## Results on surface energy and work function for films that contain silver

Listed below are the surface energy and work function of 10 films that contain silver. All values are calculated, with r2SCAN as the method and GPAW as the program.

```
crystal         crystal structure    film  surface energy (J/m²)  work function (eV)
CaAg(001)                    Cmcm   4.6 Å                  0.722                3.09
Ag3O4(010)                 P2_1/c  13.8 Å                  1.104                6.20
Ag2PdO2(010)                 Immm   9.0 Å                  0.928                4.91
Al3CuAg(11-20)               P3m1   8.4 Å                  0.901                4.49
Cu2Ag(10-10)                P-3m1   4.7 Å                  1.323                4.49
NiCu2Ag(110)                 P4mm   7.6 Å                  1.550                4.61
Ag2Au7(10-10)               P-31m   8.6 Å                  1.039                4.67
LiAg(110)               CsCl type  11.1 Å                  0.674                3.44
BaAgF6(11-20)                R-3m  11.3 Å                  0.178                7.76
AgW3(010)                    Immm   4.4 Å                  2.285                4.42
```

At the upper end of the range, BaAgF6(11-20) reaches a work function of 7.76 eV. At the lower end stands CaAg(001), with 3.09 eV. No clear relation between work function and surface energy is apparent in this table. Al3CuAg(11-20) and AgW3(010) have nearly the same work function (4.49 eV and 4.42 eV) but clearly different values of surface energy (0.901 J/m² and 2.285 J/m²).